For each of 8 crystals that contain nitrogen, we calculated the effective hole mass, minimum direct gap, effective electron mass and volume per atom with r2SCAN, using the unnamed plane-wave code, and the results are collected in the table below.

| crystal | hole mass (mₑ) | minimum direct gap (eV) | electron mass (mₑ) | volume per atom (Å³) |
|---|---|---|---|---|
| SnH5CI3N2 (Amm2) | 0.1 | 0.997 | 0.258 | 21.814 |
| Sc4InBN6 (P3m1) | 0.6 | 1.104 | 0.316 | 13.386 |
| AlGa2In3N6 (Cm) | 0.4 | 1.059 | 0.126 | 13.207 |
| BePbN2 (I-42d) | 0.2 | 0.488 | 0.096 | 11.873 |
| MgGeN2 (I-42d) | 0.6 | 3.187 | 0.248 | 11.721 |
| AgPN2 (I-42d) | 1.3 | 3.098 | 0.465 | 11.030 |
| YSc2Al2N5 (R3m) | 0.4 | 1.698 | 0.351 | 10.755 |
| BeGeN2 (I-42d) | 0.5 | 3.848 | 0.373 | 9.192 |

At one end of the range is SnH5CI3N2, whose volume per atom is largest in the table at 21.814 Å³, and at the other end is BeGeN2, whose volume per atom is smallest, at 9.192 Å³. As a rule, though not without exceptions, the crystals whose minimum direct gap is larger have a smaller volume per atom. Not every pair follows this pattern. Compare Sc4InBN6 and BePbN2: Sc4InBN6 has the larger minimum direct gap, 1.104 eV to 0.488 eV, and still its volume per atom, 13.386 Å³, is larger than the 11.873 Å³ of BePbN2.

Calculations of this kind do not tell us whether all of these crystals can actually be made, and some of them exist only on paper.